**Values of band gap, density and lattice parameter a for crystals of space group P31m that contain nitrogen**

Calculations with optB88-vdW in SIESTA gave band gap, density and lattice parameter a for 6 crystals of space group P31m that contain nitrogen. The table collects the results. Mean atomic masses come from the chemical formula alone.

```
crystal       band gap (eV)  mean atomic mass (u)  density (g/cm³)  a (Å)
AlB5N6                  5.4                    14              3.4  4.635
ScAl3In2N6              2.2                    37              4.6  5.746
Al5BN6                  4.6                    19              3.2  5.288
Mg3SiGe2P3N3            1.4                    32              3.1  6.212
Sc2Al3InN6              2.7                    31              4.0  5.738
Mg3Si2GeP3N3            1.6                    28              2.8  6.164
```

Ranking by the lattice parameter a gives the ranking by the band gap turned upside down. At 6.212 Å, Mg3SiGe2P3N3 has the largest lattice parameter a in the table. At the other end stands AlB5N6, with 4.635 Å.